Here we give the band gap and mean nearest-neighbour distance for 7 crystals of space group C2. These are calculated values, obtained with PBEsol in the unnamed code. The mean atomic mass is not a calculated result. It follows directly from the chemical formula.

```
crystal       band gap (eV)  mean nearest-neighbour distance (Å)  mean atomic mass (u)
AuPtSn6Bi2              0.0                                 2.82                   152
Al2Cu2Te3S              1.0                                 2.39                    74
Si6Ge7Sn                0.5                                 2.41                    57
Cs2Ag2SiGeO6            1.5                                 1.96                    57
Rb2Ag2SiGeO6            1.4                                 1.94                    49
K2Ag2SiGeO6             1.2                                 1.93                    41
Si3Ge                   0.9                                 2.39                    39
```

Where the mean nearest-neighbour distance is larger, the band gap is usually smaller. Compare Cs2Ag2SiGeO6 and K2Ag2SiGeO6. The mean nearest-neighbour distance of Cs2Ag2SiGeO6 (1.96 Å) is larger than that of K2Ag2SiGeO6 (1.93 Å), but the band gap of Cs2Ag2SiGeO6 (1.5 eV) is larger than that of K2Ag2SiGeO6 (1.2 eV).

Band gaps calculated with PBEsol are usually smaller than measured ones.